## Crystals that contain tungsten: density of states near the Fermi level, electron–phonon coupling constant, product of resistivity and mean free path and density

We run the unnamed code with PBEsol on 13 crystals that contain tungsten and report their calculated density of states near the Fermi level, electron–phonon coupling constant, product of resistivity and mean free path and density in the table.

```
crystal,DOS within 0.2 eV of the Fermi level (states/eV per atom),electron–phonon coupling λ,resistivity × mean free path (×10⁻¹⁶ Ω m²),density (g/cm³)
WMoSi3Ge (P4mm),0.1,0.1,49.30,8.83
WN (Cm),0.1,0.1,41.55,15.28
WSi (WC type),0.3,0.2,17.69,12.00
Ta3WSi2 (Fmm2),0.7,0.6,12.47,14.05
TaW2CN2 (Cm),0.3,0.4,12.43,15.80
VWC (I-4m2),0.7,0.6,11.12,11.75
TaWSi (Ima2),0.7,0.8,10.99,14.45
TaW3 (P4/mmm),0.4,0.2,8.94,18.90
CuW3 (Cu3Au type),0.5,0.5,8.12,17.47
W2Mo (CdI2 type),0.5,0.3,7.38,16.47
WMo2 (P-3m1),0.6,0.4,6.76,13.47
Nb2W (P-3m1),0.9,0.6,5.88,12.21
TiW (Cmmm),1.3,0.9,5.00,12.30
```

- The mean electron–phonon coupling constant reaches 0.3 among the 3 crystals that contain molybdenum and 0.5 among the rest.
- A larger electron–phonon coupling constant tends to go with a higher density of states near the Fermi level in this set.
- TaWSi and Nb2W run against this tendency: TaWSi has the larger electron–phonon coupling constant of the two (0.8 against 0.6), yet its density of states near the Fermi level, 0.7 states/eV per atom, is lower than that of Nb2W, 0.9 states/eV per atom.